### A table of defect formation energy and density of states near the Fermi level for point defects in crystals that contain aluminium

Using PBE in ABINIT, we calculated the defect formation energy and density of states near the Fermi level of 9 point defects in crystals that contain aluminium, and the results are listed below.

| crystal | crystal structure | defect | defect formation energy (eV) | DOS within 0.4 eV of the Fermi level (states/eV per atom) |
|---|---|---|---|---|
| Al2Ga2AsN3 | P3m1 | Ga vacancy (next to 1 N), cell of 31 atoms | −2.21 | 0.1 |
| Al3Pt2 | P-3m1 | H interstitial, cell of 31 atoms | 0.71 | 0.2 |
| ZrHfAl4C5 | R3m | Al vacancy (site 3 of 4), cell of 32 atoms | 6.05 | 0.3 |
| Al10WMo | P312 | Mo-on-Al antisite (site 5 of 5), cell of 36 atoms | 0.96 | 0.3 |
| BaAl4 | Immm | Al vacancy (4-fold site), −3% biaxial strain in the (100) plane, cell of 24 atoms | 0.72 | 0.3 |
| Al2Ir | P4/mmm | Ir-on-Al antisite, cell of 24 atoms | −0.07 | 0.3 |
| ZrAl2 | P6_3/mmc | C interstitial, cell of 37 atoms | 1.79 | 0.4 |
| AlMo3 | Pm-3n | Al-on-Mo antisite, cell of 32 atoms | 0.54 | 0.5 |
| Zr4Al3 | P6/mmm | Al-on-Zr antisite (8-fold site), cell of 28 atoms | −0.07 | 0.6 |

Knowing the defect formation energy of a crystal in this set tells you little about its density of states near the Fermi level.

The defects here carry no charge. Energies are given for atoms exchanged with the pure elements.